### Computed density of states near the Fermi level and maximum atomic spin moment for crystals of space group F-43m

Take 15 crystals of space group F-43m. Their density of states near the Fermi level and maximum atomic spin moment, as listed below, were obtained from PBE calculations in CP2K 2026.2. The geometries were fixed in advance. They had been relaxed with PBEsol. The mean atomic mass is the exception among the columns. It follows from the formula alone.

```
crystal   DOS within 0.2 eV of the Fermi level (states/eV per atom)  max. spin moment of an atom (μB)  mean atomic mass (u)
KLiMoCl6                                                        0.5                               1.9                 39.41
NbFeCoSi                                                        0.3                               1.1                 58.94
MnFeCoGe                                                        0.6                               3.0                 60.59
TiNi4Mo                                                         1.3                               0.9                 63.10
YZrFe4                                                          0.6                               2.0                 67.25
MnNiAgGe                                                        0.4                               4.0                 73.53
ScHfMn4                                                         1.1                               0.7                 73.87
ScHfFe4                                                         0.6                               1.9                 74.47
YHfFe4                                                          0.6                               2.0                 81.80
MnAlAgPt                                                        0.4                               4.0                 96.22
MnInNiAu                                                        0.5                               4.1                106.36
MnGaAgPt                                                        0.4                               4.1                106.90
MnAgPtGe                                                        0.3                               4.1                107.63
MnAgPtSn                                                        0.4                               4.2                119.15
MnAgPtPb                                                        0.4                               4.4                141.27
```

Now compare the mean atomic mass with the maximum atomic spin moment. Crystals whose mean atomic mass is higher mostly have a larger maximum atomic spin moment too. This is a tendency, not a strict rule. Compare ScHfMn4 with MnFeCoGe. The mean atomic mass is 73.87 u for ScHfMn4 and 60.59 u for MnFeCoGe. The maximum atomic spin moment is 0.7 μB for ScHfMn4 and 3.0 μB for MnFeCoGe. So here the trend breaks, since the maximum atomic spin moment of ScHfMn4 is smaller. MnNiAgGe and ScHfFe4 almost match in mean atomic mass: 73.53 u against 74.47 u. In maximum atomic spin moment they differ clearly: 4.0 μB against 1.9 μB. These numbers do not show which crystals can actually be made. A few of them exist only on paper.